**Crystals that contain iron: minimum optical phonon frequency, density and maximum zone-centre phonon frequency without LO shift**

For 8 crystals that contain iron, I give the minimum optical phonon frequency, density and maximum zone-centre phonon frequency without LO shift below. These are calculated values, obtained with SevenNet-0 as implemented in SevenNet 0.13.0.

| crystal | structure | min. optical phonon at Γ (cm⁻¹) | density (g/cm³) | max. phonon at Γ, no LO shift (cm⁻¹) |
|---|---|---|---|---|
| LuAl2FeO6 | R32 | -239.09 | 6.485 | 736 |
| Mn2FePt9 | P4/mmm | 44.83 | 17.664 | 180 |
| FeRu | R-3m | 52.97 | 10.712 | 239 |
| MnFeF4 | Cmmm | 68.50 | 3.873 | 417 |
| GaFe6Sn | P4/mmm | 68.63 | 8.336 | 239 |
| ScFeBi2O6 | R3 | 74.81 | 7.591 | 596 |
| Fe2ReSi | Heusler | 128.76 | 11.728 | 233 |
| Li2Fe2AsP | P4mm | 148.93 | 4.424 | 325 |

The density and the maximum zone-centre phonon frequency without LO shift tend to move in opposite directions in this table. Compare LuAl2FeO6 with MnFeF4: LuAl2FeO6 has the higher density (6.485 g/cm³ versus 3.873 g/cm³), but a maximum zone-centre phonon frequency without LO shift (736 cm⁻¹) that is higher than that of MnFeF4 (417 cm⁻¹). The highest maximum zone-centre phonon frequency without LO shift in the table belongs to LuAl2FeO6, at 736 cm⁻¹, and the lowest to Mn2FePt9, at 180 cm⁻¹. Negative entries in this table are imaginary frequencies. They show that the structure is not stable in this form. Whether each crystal here can actually be made is beyond what these calculations show. Some exist only on paper.